The table lists density of states near the Fermi level and work function for 15 films with (11-20) faces that contain nitrogen, calculated with LDA in Quantum ESPRESSO 7.5.

```
crystal         crystal structure                    film  DOS within 0.2 eV of the Fermi level (states/eV per atom)  work function (eV)
TaWN2(11-20)                 P3m1                   4.5 Å                                                       0.36                3.79
HfTiN2(11-20)               P-6m2                   4.5 Å                                                       0.67                3.94
ZrMoCN(11-20)                P3m1                   9.0 Å                                                       0.49                4.00
ZrHfN2(11-20)               P-6m2                   9.4 Å                                                       0.50                4.04
HfNbN2(11-20)               P-3m1                   6.0 Å                                                       0.64                4.21
VMoN2(11-20)             P6_3/mmc                   5.6 Å                                                       0.88                4.27
RuWN2(11-20)                 P3m1                   4.2 Å                                                       0.48                4.31
TiWCN(11-20)                 P3m1                   4.3 Å                                                       0.65                4.32
TiMoN2(11-20)               P-6m2                   7.1 Å                                                       0.78                4.32
NbN(11-20)                      –  9 Å, Nb at the surface                                                       0.56                4.34
HfTaN2(11-20)               P-6m2                   7.5 Å                                                       0.55                4.36
TaNbN2(11-20)               P-6m2                   8.8 Å                                                       0.49                4.51
NbW2CN2(11-20)              P-6m2                   5.8 Å                                                       0.49                4.72
TaNb2N3(11-20)                  –  9 Å, Ta at the surface                                                       0.56                4.72
Nb2GaN3(11-20)                  –  9 Å, Ga at the surface                                                       0.27                4.90
```

In this table, the work function and the density of states near the Fermi level are not related in any clear way. A mean work function of 4.57 eV holds for the 6 crystals that contain niobium, compared with 4.15 eV for the others.